## Calculated distance to the site's neighbours, change in volume per atom and substitution energy of point defects in crystals that contain antimony

For this report I calculated the distance to the site's neighbours, change in volume per atom and substitution energy of 13 point defects in crystals that contain antimony with PET-MAD-S 1.6, using UPET, and the results are collected in the table.

```
crystal      crystal structure                      defect  mean distance to neighbours (Å)  change in volume (%)  substitution energy (eV)
LaYCu2Sb4                 P4mm  Zr-doped, cell of 32 atoms                            3.237                -2.590                      1.84
La4BiSb                   I4mm  Si-doped, cell of 30 atoms                            3.270                -0.936                      1.35
In2SbP                     R3m  Sn-doped, cell of 28 atoms                            2.737                -0.081                      0.92
Ga6Sb3As2P                  Cm  Sn-doped, cell of 24 atoms                            2.575                -0.114                      0.86
Al2Ga4SbAs5                 Pm  Bi-doped, cell of 48 atoms                            2.651                 0.383                      0.69
GaIn2SbAs2                P3m1  Zn-doped, cell of 24 atoms                            2.562                -0.536                      0.46
Ga3InSb4                 P-43m  Cd-doped, cell of 32 atoms                            2.777                 0.826                      0.32
Al2GaInSb4                Amm2  Cd-doped, cell of 32 atoms                            2.800                 0.862                      0.28
CuSn2Sb3                    Cc  Pb-doped, cell of 36 atoms                            2.950                 0.479                      0.24
Al3InSb2AsP               Pmm2  Te-doped, cell of 32 atoms                            2.784                 1.770                      0.10
Ga3SbP2                   P3m1   S-doped, cell of 36 atoms                            2.527                 0.574                      0.09
TiCuSb                P6_3/mmc  Hf-doped, cell of 36 atoms                            3.021                 1.240                      0.02
Al2Ga2SbP3                 R3m  Te-doped, cell of 32 atoms                            2.666                 0.187                     -0.54
```

As far as I can see, the substitution energy tends to be lower where the change in volume per atom is larger, with some exceptions. An example that breaks the pattern is Cd-doped Al2GaInSb4 compared with Te-doped Al2Ga2SbP3. Its change in volume per atom (0.862 %) is larger than that of Te-doped Al2Ga2SbP3 (0.187 %), and still its substitution energy (0.28 eV) is higher than the -0.54 eV of Te-doped Al2Ga2SbP3. The change in volume per atom ranges from -2.590 % for Zr-doped LaYCu2Sb4 to 1.770 % for Te-doped Al3InSb2AsP.

The defect energies are for neutral defects, with atoms taken from or added to the pure elements.